The following table contains calculated band gaps for 16 crystals that contain sulfur. The calculations were done with AM05 in SIESTA 5.4.2. The structures used here are those obtained from an earlier relaxation with r2SCAN. The mean atomic mass in the table is not a result of the calculations but follows directly from the chemical formula.

| crystal | band gap (eV) | mean atomic mass (u) |
|---|---|---|
| AlGaS3 (C2/m) | 1.49 | 38.6 |
| RbCr5S8 (C2/m) | 0.19 | 43.0 |
| Cu3AsS4 (P-43m) | 0.00 | 49.2 |
| Cu2ZnSnS4 (I-4) | 0.37 | 54.9 |
| Cu3SbS4 (Pmm2) | 0.00 | 55.1 |
| Cu3SbS4 (Amm2) | 0.00 | 55.1 |
| Cu3SbS4 (P1) | 0.00 | 55.1 |
| WMoS6 (P4mm) | 0.00 | 59.0 |
| SrS (rock salt) | 2.50 | 59.8 |
| Zr2Sn2SeS7 (Cm) | 0.22 | 60.3 |
| Zr2Hf2SeS7 (Cm) | 0.33 | 70.2 |
| HfSnS4 (Cm) | 0.24 | 70.9 |
| Cd5SeS4 (R3m) | 0.88 | 76.9 |
| Cd4TeS3 (R-3m) | 0.00 | 84.2 |
| Ba3SeS2 (P-3m1) | 2.28 | 92.5 |
| CdPbTeS (R3m) | 0.25 | 119.8 |

Although their mean atomic masses are almost equal, at 59.8 u for SrS and 60.3 u for Zr2Sn2SeS7, the band gap differs clearly: 2.50 eV against 0.22 eV. For these crystals, knowing the mean atomic mass says little about the band gap.